## Calculated distance to the site's neighbours and substitution energy of point defects in crystals that contain tellurium

For 12 point defects in crystals that contain tellurium I ran MACE-MPA-0+D3(BJ) calculations in MACE. The table shows the resulting distance to the site's neighbours and substitution energy.

```json
[
  {"crystal": "Zn2TeSe", "crystal structure": "P-4m2", "defect": "Sb-doped, cell of 32 atoms", "mean distance to neighbours (Å)": 2.586, "substitution energy (eV)": 1.754},
  {"crystal": "GaInTeSe", "crystal structure": "P3m1", "defect": "Bi-doped, cell of 32 atoms", "mean distance to neighbours (Å)": 2.870, "substitution energy (eV)": 1.615},
  {"crystal": "Mo2TeSe2S", "crystal structure": "P3m1", "defect": "Sb-doped, cell of 24 atoms", "mean distance to neighbours (Å)": 2.772, "substitution energy (eV)": 0.503},
  {"crystal": "Mo4Te3S5", "crystal structure": "P3m1", "defect": "Se-doped, cell of 48 atoms", "mean distance to neighbours (Å)": 2.539, "substitution energy (eV)": 0.352},
  {"crystal": "MoTeS", "crystal structure": "P-3m1", "defect": "As-doped, −0.8% biaxial strain in the (0001) plane, cell of 24 atoms", "mean distance to neighbours (Å)": 2.562, "substitution energy (eV)": 1.305},
  {"crystal": "KLiTe", "crystal structure": "P4/nmm", "defect": "As-doped, −1% biaxial strain in the (001) plane, cell of 24 atoms", "mean distance to neighbours (Å)": 2.664, "substitution energy (eV)": 2.011},
  {"crystal": "Cd2TeSe", "crystal structure": "P3m1", "defect": "Mg-doped, cell of 32 atoms", "mean distance to neighbours (Å)": 2.709, "substitution energy (eV)": -1.006},
  {"crystal": "W3MoTe2Se6", "crystal structure": "P3m1", "defect": "Sb-doped, cell of 48 atoms", "mean distance to neighbours (Å)": 2.747, "substitution energy (eV)": 0.125},
  {"crystal": "WMoTe2S2", "crystal structure": "P3m1", "defect": "P-doped, cell of 24 atoms", "mean distance to neighbours (Å)": 2.424, "substitution energy (eV)": -0.417},
  {"crystal": "Ga4Te3Se", "crystal structure": "P-3m1", "defect": "P-doped, cell of 48 atoms", "mean distance to neighbours (Å)": 2.331, "substitution energy (eV)": 0.471},
  {"crystal": "MgZnTe2", "crystal structure": "R3m", "defect": "Li-doped, cell of 28 atoms", "mean distance to neighbours (Å)": 2.746, "substitution energy (eV)": -0.691},
  {"crystal": "Al4TeSe2S", "crystal structure": "P3m1", "defect": "Zn-doped, +0.75% biaxial strain in the (0001) plane, cell of 32 atoms", "mean distance to neighbours (Å)": 2.491, "substitution energy (eV)": 0.540}
]
```

In this set, the distance to the site's neighbours and the substitution energy don't seem to be connected in any obvious way. Of all the entries, As-doped KLiTe comes out with the highest substitution energy (2.011 eV), while the lowest substitution energy belongs to Mg-doped Cd2TeSe (-1.006 eV).

Each defect is neutral, and its energy assumes atoms are exchanged with the pure elements.